### Values of mean nearest-neighbour distance and density of states near the Fermi level for crystals that contain phosphorus

This table gives calculated mean nearest-neighbour distance and density of states near the Fermi level for 8 crystals that contain phosphorus. The calculations used r2SCAN and were run in the unnamed code. The mean atomic mass is not a calculated result but follows directly from the chemical formula.

| crystal | mean nearest-neighbour distance (Å) | mean atomic mass (u) | DOS within 0.2 eV of the Fermi level (states/eV per atom) |
|---|---|---|---|
| Al4PN3 (P3m1) | 1.94 | 22.6 | 0.04 |
| AlP (WC type) | 2.55 | 29.0 | 0.27 |
| AlP (rock salt) | 2.52 | 29.0 | 0.28 |
| AlP (NiAs type) | 2.52 | 29.0 | 0.13 |
| GaP (WC type) | 2.59 | 50.3 | 0.36 |
| SiSnP2 (I-42d) | 2.40 | 52.2 | 0.12 |
| InP (WC type) | 2.79 | 72.9 | 0.46 |
| HfCu2P2 (P-3m1) | 2.37 | 73.5 | 0.11 |

Values of the density of states near the Fermi level extend from 0.46 states/eV per atom in the case of InP to 0.04 states/eV per atom in the case of Al4PN3. Crystals with a higher density of states near the Fermi level generally have a larger mean nearest-neighbour distance as well. The tendency does not hold for AlP (rock salt) and AlP (WC type): AlP (rock salt) has the higher density of states near the Fermi level of the two, 0.28 states/eV per atom against 0.27 states/eV per atom, but its mean nearest-neighbour distance, 2.52 Å, is smaller than that of AlP (WC type), 2.55 Å. In the series AlP (WC type) 0.27 states/eV per atom, GaP 0.36 states/eV per atom, InP 0.46 states/eV per atom, where one element is replaced by the next one down in the same group, the density of states near the Fermi level rises at each step.